The following table collects the mean nearest-neighbour distance, electron affinity and minimum direct gap for 8 films that contain oxygen. Every entry comes from a calculation with PBEsol in VASP 6.6.1.

| crystal | crystal structure | film | mean nearest-neighbour distance (Å) | electron affinity (eV) | minimum direct gap (eV) |
|---|---|---|---|---|---|
| Cs2O(11-20) | R-3m | 10.3 Å | 2.6684 | 1.439 | 0.9 |
| GeSnO4(010) | Cmmm | 9.8 Å | 1.9351 | 6.254 | 1.0 |
| GaInO3(10-10) | P6_3/mmc | 11.5 Å | 1.9715 | 4.998 | 1.2 |
| Mg4ZnO5(001) | Immm | 22.4 Å | 2.0767 | 2.732 | 1.9 |
| K2HgO2(110) | I4/mmm | 8.3 Å | 2.2300 | 1.961 | 2.2 |
| LuVO4(110) | I4_1/amd | 4.9 Å | 1.7864 | 4.672 | 3.0 |
| Y2O3(11-20) | P-3m1 | 3.6 Å | 2.1080 | 1.748 | 3.2 |
| NaNbO3(10-11) | R-3 | 13.3 Å | 1.9646 | 2.690 | 4.0 |

If we sort by mean nearest-neighbour distance, Cs2O(11-20) comes out on top with 2.6684 Å and LuVO4(110) ends up last with 1.7864 Å. Now compare mean nearest-neighbour distance with electron affinity. On the whole, the crystals with a larger mean nearest-neighbour distance are the ones whose electron affinity is smaller.

An exception appears with GeSnO4(010) and LuVO4(110). Although GeSnO4(010) has the larger mean nearest-neighbour distance (1.9351 Å against 1.7864 Å), its electron affinity of 6.254 eV is larger than the 4.672 eV of LuVO4(110). GeSnO4(010) and NaNbO3(10-11) have almost equal mean nearest-neighbour distance, 1.9351 Å and 1.9646 Å. Their electron affinity, however, is quite different, 6.254 eV for GeSnO4(010) and 2.690 eV for NaNbO3(10-11).